The data set covers 12 crystals that contain zinc. Their minimum direct gaps are computed values, from PBEsol+U calculations run in Quantum ESPRESSO. Structures were taken as relaxed with PBE prior to the calculations reported here. The column giving mean atomic mass is obtained from each formula and is not an outcome of the calculations.

\begin{tabular}{lrrr}
\hline
crystal & structure & minimum direct gap (eV) & mean atomic mass (u) \\
\hline
Mg3ZnO4 & Pm-3m & 3.141 & 25.29 \\
ZnO & rock salt & 1.912 & 40.69 \\
MgZnO2 & P3m1 & 1.820 & 30.42 \\
MgZnSe2 & P3m1 & 1.523 & 61.91 \\
MgZnTe2 & P3m1 & 1.339 & 86.22 \\
InGaZnO4 & R3m & 1.319 & 44.85 \\
CdZnS2 & R3m & 1.148 & 60.48 \\
ZnTe & wurtzite & 1.070 & 96.49 \\
ZnSnO2 & P3m1 & 0.884 & 54.02 \\
ZnCdTe2 & R3m & 0.550 & 108.25 \\
ZnCdSe2 & R3m & 0.495 & 83.93 \\
ZnHgS2 & P3m1 & 0.252 & 82.52 \\
\hline
\end{tabular}

As a rule, though not without exception, a larger minimum direct gap is accompanied by a lower mean atomic mass in this set. One counter-example is MgZnTe2, whose minimum direct gap of 1.339 eV is larger than the 0.884 eV of ZnSnO2. Even so, its mean atomic mass is higher, at 86.22 u compared with 54.02 u.